**Electron affinity and minimum direct gap of films that contain sulfur**

The electron affinity and minimum direct gap listed here for 9 films that contain sulfur are calculated values (optB88-vdW, CP2K). Before the property calculations, each structure was relaxed with PBEsol.

```
crystal          crystal structure                    film  electron affinity (eV)  minimum direct gap (eV)
ZrSnS4(110)                   Imma                   7.7 Å                   5.521                     0.90
GaInS3(11-20)                  R3c                   6.4 Å                   5.329                     1.05
SrSnS2(110)                      –  8 Å, Sn at the surface                   4.354                     1.12
ZnCd4Se3S2(100)               Imm2                   8.3 Å                   4.274                     1.65
LiGaS2(010)                 Pna2_1                   7.9 Å                   3.753                     2.83
MgZnS2(11-20)                  R3m                   3.9 Å                   3.587                     3.12
Zn5TeSe2S2(100)               Imm2                   4.0 Å                   3.546                     1.77
Zn5SeS4(11-20)                 R3m                   3.8 Å                   3.445                     2.81
SrCaS2(110)                      –  8 Å, Ca at the surface                   2.604                     2.28
```

No crystal in the table exceeds ZrSnS4(110) in electron affinity (5.521 eV), and none falls below SrCaS2(110) (2.604 eV). On the whole, the minimum direct gap is smaller for crystals whose electron affinity is larger. The tendency fails for MgZnS2(11-20) compared with SrCaS2(110). Its electron affinity is larger (3.587 eV against 2.604 eV), but its minimum direct gap is larger (3.12 eV against 2.28 eV). The same deviation occurs for LiGaS2(010) and Zn5TeSe2S2(100). With 3.753 eV against 3.546 eV, LiGaS2(010) has the larger electron affinity, yet its minimum direct gap of 2.83 eV is larger than the 1.77 eV of Zn5TeSe2S2(100). For MgZnS2(11-20), the electron affinity is 3.587 eV and the minimum direct gap is 3.12 eV. For Zn5TeSe2S2(100), they are 3.546 eV and 1.77 eV. The electron affinities nearly agree, while the minimum direct gaps do not.